The table below lists the calculated minimum optical phonon frequency, Debye temperature and elastic constant C12 of 14 crystals that contain cadmium. All values were obtained with PBE in VASP.

```
crystal               min. optical phonon at Γ (cm⁻¹)  elastic Debye temperature (K)  C12 (GPa)
CdHg2Te2Se (P3m1)                               18.96                          142.1      29.09
Cd3Hg2Se2S3 (R3m)                               19.51                          178.9      38.10
HgCdTe2 (R3m)                                   23.47                          142.9      26.28
CdHgS2 (P3m1)                                   31.93                          186.7      44.35
Cd2PbSe3 (P-3m1)                                32.12                          208.4      39.16
CdS2 (Pa-3)                                     48.30                          263.2      45.45
CdPbSe2 (R-3m)                                  51.12                          189.8      40.34
CdSnF4 (R-3m)                                   56.17                          259.6      67.47
Li6CdCl8 (Fm-3m)                                76.04                          306.4      19.87
Hf2CdAg (P4mm)                                  81.93                          238.2      43.68
SrCdF4 (P4/mmm)                                103.55                          276.4      66.86
YCdPd (half-Heusler)                           111.83                          188.7      50.03
Na2CdSi (F-43m)                                125.05                          242.2      23.89
CdF2 (fluorite)                                200.76                          298.8      60.22
```

In general, the Debye temperature is higher where the minimum optical phonon frequency is higher, although the trend is not strict. An exception is YCdPd: its minimum optical phonon frequency is higher than that of CdS2 (111.83 cm⁻¹ against 48.30 cm⁻¹), yet its Debye temperature is lower (188.7 K against 263.2 K). The mean minimum optical phonon frequency is 23.47 cm⁻¹ among the 4 crystals that contain mercury and 88.69 cm⁻¹ among the rest.